### Densities of states near the Fermi level of crystals that contain ruthenium

For 19 crystals that contain ruthenium I computed the densities of states near the Fermi level using LAK as implemented in VASP. The values are collected below. Before these calculations I relaxed the structures with r2SCAN. Unlike the other columns, the mean atomic mass needs no calculation, since the formula fixes it.

| crystal | DOS within 0.2 eV of the Fermi level (states/eV per atom) | mean atomic mass (u) |
|---|---|---|
| Ru2Mo2P3C (P3m1) | 0.584 | 62 |
| NiRu2Si6 (I4/mmm) | 0.450 | 48 |
| TiAl2RuW (I4mm) | 0.627 | 77 |
| RuRe3 (Imm2) | 0.630 | 165 |
| Sr2TiRuO6 (P4/mmm) | 0.134 | 42 |
| Al5Ni2Ru3 (P2/m) | 0.210 | 56 |
| Ni2PdRuGe4 (Pm) | 0.310 | 77 |
| TiTaRu2 (P4/mmm) | 0.633 | 108 |
| Al4CuRu (Cmmm) | 0.288 | 45 |
| Al3Ru (R-3m) | 0.393 | 46 |
| TaNbCo5Ru (Pmm2) | 0.637 | 84 |
| RuBiO3 (R3c) | 0.606 | 72 |
| NiRu3 (Pmm2) | 0.975 | 90 |
| IrRu3 (Pmm2) | 0.781 | 124 |
| TiAlRu2 (P4/mmm) | 0.577 | 69 |
| NiCu3Ru (I4mm) | 0.913 | 70 |
| NbAlCuRu (Pmmm) | 0.401 | 71 |
| BaCuRuAs2 (I-4m2) | 0.663 | 90 |
| Co2RuSi6 (P-3m1) | 0.324 | 43 |

Crystals with a higher mean atomic mass mostly have a higher density of states near the Fermi level as well, though not without exceptions. Ni2PdRuGe4 does not fit this: its mean atomic mass is higher than that of Ru2Mo2P3C (77 u against 62 u), yet its density of states near the Fermi level is lower (0.310 states/eV per atom against 0.584 states/eV per atom). Some of these crystals exist only on paper, and calculations like these do not show which of them can be made.